### Crystals that contain tungsten: effective hole mass, mean nearest-neighbour distance and density

We calculated the effective hole mass, mean nearest-neighbour distance and density of 11 crystals that contain tungsten. The method was r2SCAN+D3(BJ), and the program was the unnamed code. The mean atomic mass is derived from the formula of each crystal. It is not an output of the calculations.

| crystal | structure | hole mass (mₑ) | mean nearest-neighbour distance (Å) | mean atomic mass (u) | density (g/cm³) |
|---|---|---|---|---|---|
| BaCaW2S8 | I-4 | 1.5 | 2.339 | 66.80 | 4.3 |
| WMo2Te3Se3 | Cm | 1.2 | 2.593 | 110.61 | 8.0 |
| W2MoTe3Se3 | Cm | 1.2 | 2.595 | 120.37 | 8.7 |
| WSe2 | P6_3/mmc | 0.8 | 2.528 | 113.93 | 9.2 |
| WMoSe2S2 | P-6m2 | 0.8 | 2.466 | 83.64 | 7.3 |
| WSeS | P-3m1 | 0.8 | 2.448 | 98.29 | 8.5 |
| WMo3S8 | Pmm2 | 0.7 | 2.400 | 60.68 | 5.6 |
| WS2 | P6_3/mmc | 0.6 | 2.404 | 82.65 | 7.6 |
| WS2 | R3m | 0.6 | 2.404 | 82.65 | 7.6 |
| WTeSe | P-6m2 | 0.6 | 2.627 | 130.14 | 9.5 |
| WMoO4 | Cm | 0.5 | 2.017 | 57.30 | 8.4 |

Crystals with a higher mean atomic mass tend to have a higher density. The trend is not strict. The trend does not hold for WMoSe2S2 and WMoO4. WMoSe2S2 has a higher mean atomic mass than WMoO4 (83.64 u and 57.30 u). Its density of 7.3 g/cm³ is still lower than the 8.4 g/cm³ of WMoO4. Despite heavier atoms, WMoSe2S2 is less dense than WMoO4. The larger volume per atom of WMoSe2S2 is the cause. It amounts to 19.2 Å³, against 11.3 Å³ for WMoO4, and density is mean atomic mass over volume per atom. Averaged over the 6 crystals that contain sulfur, the density is 6.8 g/cm³. Averaged over the rest, it is 8.8 g/cm³. Of all crystals listed, WTeSe has the highest density (9.5 g/cm³). BaCaW2S8 has the lowest density (4.3 g/cm³).